Results for crystals that contain germanium: mean nearest-neighbour distance, density and density of states near the Fermi level

Here we collect mean nearest-neighbour distance, density and density of states near the Fermi level of 13 crystals that contain germanium, each value calculated with PBEsol using VASP.

| crystal | mean nearest-neighbour distance (Å) | density (g/cm³) | DOS within 0.2 eV of the Fermi level (states/eV per atom) |
|---|---|---|---|
| Si4Ge3SnC2 (Cm) | 2.065 | 4.56 | 0.074 |
| Si2Ge3Sn2C (Amm2) | 2.255 | 5.11 | 0.205 |
| GeSn2C (P6_3mc) | 2.315 | 6.14 | 0.221 |
| Ge5Pb (I-4m2) | 2.520 | 6.18 | 0.099 |
| Ta3V3GaGe (R3) | 2.529 | 11.56 | 1.501 |
| MnNiRuGe (F-43m) | 2.537 | 9.49 | 0.736 |
| Ge5Pb3 (Pmm2) | 2.597 | 7.02 | 0.199 |
| PtGeTeS (R3m) | 2.614 | 9.05 | 0.504 |
| ZrNb3Si2Ge2 (Pmm2) | 2.632 | 7.17 | 0.547 |
| Ta2NbGe6 (C222) | 2.654 | 10.38 | 0.399 |
| HfTiGe2 (Pmma) | 2.676 | 9.13 | 0.487 |
| Ca2Pd2Ge (Fdd2) | 2.696 | 5.79 | 0.324 |
| CaHgGeSb2 (P-6m2) | 2.811 | 6.21 | 0.561 |

The density of states near the Fermi level spans from 0.074 states/eV per atom for Si4Ge3SnC2 to 1.501 states/eV per atom for Ta3V3GaGe. We see a general tendency for a higher density of states near the Fermi level to go with a higher density. CaHgGeSb2 and Ta2NbGe6 do not fit the tendency. With the higher density of states near the Fermi level (0.561 states/eV per atom against 0.399 states/eV per atom), CaHgGeSb2 still has the lower density (6.21 g/cm³ against 10.38 g/cm³). For the 3 entries that contain carbon, the mean density of states near the Fermi level comes to 0.167 states/eV per atom. The other entries give 0.536 states/eV per atom.

These results do not settle whether all the crystals can be made. A few of them exist only on paper.